A table of elastic constant C11, volume per atom and elastic constant C13 for crystals that contain tin

We calculated the elastic constant C11, volume per atom and elastic constant C13 of 15 crystals that contain tin with PET-OMat-S in UPET, and the results are listed below.

| crystal | structure | C11 (GPa) | volume per atom (Å³) | C13 (GPa) |
|---|---|---|---|---|
| Mn3Ir3Sn2 | P4mm | 180 | 15.49 | 112 |
| LaRu3Sn2 | P6/mmm | 176 | 20.32 | 102 |
| Au3Pd3Sn2 | R3m | 154 | 18.06 | 91 |
| ThCoSn | P-62m | 159 | 21.25 | 84 |
| Ag2Au3Pd4Sn3 | P-3m1 | 148 | 18.11 | 84 |
| PdPtSn2 | P-3m1 | 132 | 20.79 | 79 |
| CuAgAuSn | P3m1 | 85 | 20.25 | 64 |
| Ag2AuSn | P3m1 | 79 | 20.05 | 62 |
| Mn3Fe3Sn2N2 | P-4m2 | 164 | 12.14 | 59 |
| Si5Sn | I-4m2 | 146 | 22.62 | 52 |
| CdFe3Sn | R3m | 147 | 16.00 | 44 |
| In2AgSn | P4/mmm | 68 | 24.85 | 34 |
| Ge3SnPb2 | I-4m2 | 74 | 32.29 | 31 |
| ZrSn3Se8 | R-3m | 60 | 27.77 | 17 |
| GeSnN2 | R3m | 204 | 17.96 | −1 |

As a rule of thumb, the volume per atom tends to be smaller where the elastic constant C11 is higher. There are exceptions. LaRu3Sn2 goes against this: its elastic constant C11 is higher than that of CdFe3Sn (176 GPa against 147 GPa), yet its volume per atom is larger (20.32 Å³ against 16.00 Å³).